The table lists the Fermi velocity and density of states near the Fermi level of 9 crystals that contain silicon, calculated with PBE in VASP.

<table>
<tr><th>crystal</th><th>structure</th><th>mean Fermi velocity (×10⁵ m/s)</th><th>DOS within 0.2 eV of the Fermi level (states/eV per atom)</th></tr>
<tr><td>MnSi</td><td>zinc blende</td><td>4.846</td><td>0.62</td></tr>
<tr><td>TaNbSi2</td><td>Pmm2</td><td>6.587</td><td>0.39</td></tr>
<tr><td>HfTaSiC</td><td>P4/mmm</td><td>5.767</td><td>0.39</td></tr>
<tr><td>Nb2Si</td><td>CdI2 type</td><td>5.459</td><td>0.53</td></tr>
<tr><td>SiPb</td><td>CsCl type</td><td>11.943</td><td>0.61</td></tr>
<tr><td>Ta2Si</td><td>CdI2 type</td><td>4.598</td><td>0.41</td></tr>
<tr><td>TiVSi</td><td>half-Heusler</td><td>3.273</td><td>1.07</td></tr>
<tr><td>ZrWSi2</td><td>P-6m2</td><td>3.954</td><td>0.78</td></tr>
<tr><td>VGaSiC</td><td>P3m1</td><td>2.737</td><td>0.62</td></tr>
</table>

The 3 crystals that contain tantalum have a mean density of states near the Fermi level of 0.40 states/eV per atom, the others a mean of 0.71 states/eV per atom. Ranking the crystals by Fermi velocity and by density of states near the Fermi level gives broadly opposite orders, with a higher Fermi velocity usually meaning a lower density of states near the Fermi level. SiPb departs from this tendency: its Fermi velocity is higher than that of HfTaSiC (11.943 ×10⁵ m/s against 5.767 ×10⁵ m/s), yet its density of states near the Fermi level is higher (0.61 states/eV per atom against 0.39 states/eV per atom).